Calculated band gap, effective hole mass and formation energy of crystals that contain nitrogen

The band gap, effective hole mass and formation energy reported here for 13 crystals that contain nitrogen are calculated values. They were obtained with GPAW, using MS2.

```
crystal,structure,band gap (eV),hole mass (mₑ),formation energy (eV/atom)
BN,zinc blende,4.96,0.5,-1.297
NaCNO,R3m,4.82,2.4,-0.913
GaBN2,P3m1,3.13,0.7,-0.383
GaBN2,R3m,2.93,0.5,-0.389
CaHfN2,P4/nmm,1.93,0.6,-1.402
ScInN2,P-4m2,1.31,1.1,-0.811
ScAl2GaN4,P4mm,1.14,0.4,-1.117
ScAl2InN4,P4mm,0.92,0.5,-0.977
InBN2,P-4m2,0.91,0.3,0.014
InBN2,P3m1,0.84,0.4,0.163
B2PN,R3m,0.78,0.3,-0.325
HfPbN2,P4/nmm,0.59,0.2,-0.679
YScAl2N4,P4mm,0.55,0.4,-1.409
```

Of the crystals listed, BN has the largest band gap (4.96 eV) and YScAl2N4 the smallest band gap (0.55 eV). The band gaps and effective hole masses in the table are broadly correlated: crystals with a larger band gap mostly show a larger effective hole mass.

Counter to this tendency, the effective hole mass of BN (0.5 mₑ) is smaller than that of ScInN2 (1.1 mₑ), even though the band gap of BN is larger (4.96 eV vs 1.31 eV). The tendency is also not followed by InBN2 (P-4m2) and YScAl2N4. A larger band gap is computed for InBN2 (P-4m2) (0.91 eV) than for YScAl2N4 (0.55 eV), whereas the effective hole mass of InBN2 (P-4m2), 0.3 mₑ, is smaller than that of YScAl2N4, 0.4 mₑ.